### Calculated density and product of resistivity and mean free path of crystals of space group Fmmm

The table below lists the density and product of resistivity and mean free path of 8 crystals of space group Fmmm, all calculated with PBEsol in the unnamed code.

| crystal | density (g/cm³) | resistivity × mean free path (×10⁻¹⁶ Ω m²) |
|---|---|---|
| Sn | 7.50 | 5.9 |
| TiMoSi | 6.54 | 13.0 |
| ZrMoSi | 7.42 | 14.1 |
| HfTaSi | 12.77 | 14.3 |
| HfMoSi | 10.55 | 13.7 |
| TaMoSi | 11.24 | 10.4 |
| NbMoSi | 7.98 | 10.5 |
| TaNbSi | 10.51 | 19.2 |

Sorting by product of resistivity and mean free path does not bring the density into any recognisable order. TaMoSi and NbMoSi are a good example that a similar product of resistivity and mean free path does not mean a similar density: 10.4 ×10⁻¹⁶ Ω m² and 10.5 ×10⁻¹⁶ Ω m², but 11.24 g/cm³ and 7.98 g/cm³.